Below are elastic constant C33, elastic constant C13 and band gap of 6 crystals of space group P-42_1m. All values were calculated with PBEsol in GPAW.

\begin{tabular}{lrrr}
\hline
crystal & C33 (GPa) & C13 (GPa) & band gap (eV) \\
\hline
BaTe2S & 45.6 & 21.8 & 0.000 \\
MgAs2O6 & 372.5 & 117.1 & 0.158 \\
MgTe3 & 26.4 & 11.6 & 0.428 \\
BaTeS2 & 68.9 & 19.8 & 1.243 \\
HfGeO4 & 481.3 & 160.1 & 2.409 \\
HfSnO4 & 412.8 & 154.7 & 2.600 \\
\hline
\end{tabular}

HfSnO4 has the largest band gap in the table, 2.600 eV, and BaTe2S the smallest, 0.000 eV. Where the elastic constant C33 is higher, the band gap is usually larger too. Compare BaTe2S and MgTe3: the elastic constant C33 is higher for BaTe2S (45.6 GPa, against 26.4 GPa), but the band gap is smaller (0.000 eV, against 0.428 eV). The 3 crystals that contain tellurium have a mean band gap of 0.557 eV, the others one of 1.722 eV.

Measured band gaps are usually larger than those calculated with PBEsol.